Each row of the table is one of 12 crystals of two elements. The columns give the mean nearest-neighbour distance, shear modulus and Poisson's ratio. All entries were obtained with PET-OMAD-S in UPET.

```
crystal,structure,mean nearest-neighbour distance (Å),shear modulus (GPa),Poisson's ratio
PdRh,P4/mmm,2.70,102.67,0.3170
BePd2,I4/mmm,2.39,71.11,0.3284
TiW2,I4/mmm,2.70,65.29,0.3575
MgO,wurtzite,1.98,41.48,0.3389
Al3Ir,P-6m2,2.62,35.77,0.3577
Ge9Sn,R3m,2.47,33.79,0.2592
SiSn,rock salt,2.79,28.56,0.3269
Al2S3,Cc,2.23,26.73,0.1894
InS,Pnnm,2.52,20.23,0.2382
Li5Mg3,Cmmm,2.93,11.67,0.2729
KC,Immm,2.12,6.65,0.3445
TlHg,CsCl type,3.25,2.78,0.4579
```

Sorted by mean nearest-neighbour distance, the table starts with MgO at 1.98 Å. It ends with TlHg at 3.25 Å. Sorting the crystals by mean nearest-neighbour distance does not put them in any clear order of Poisson's ratio.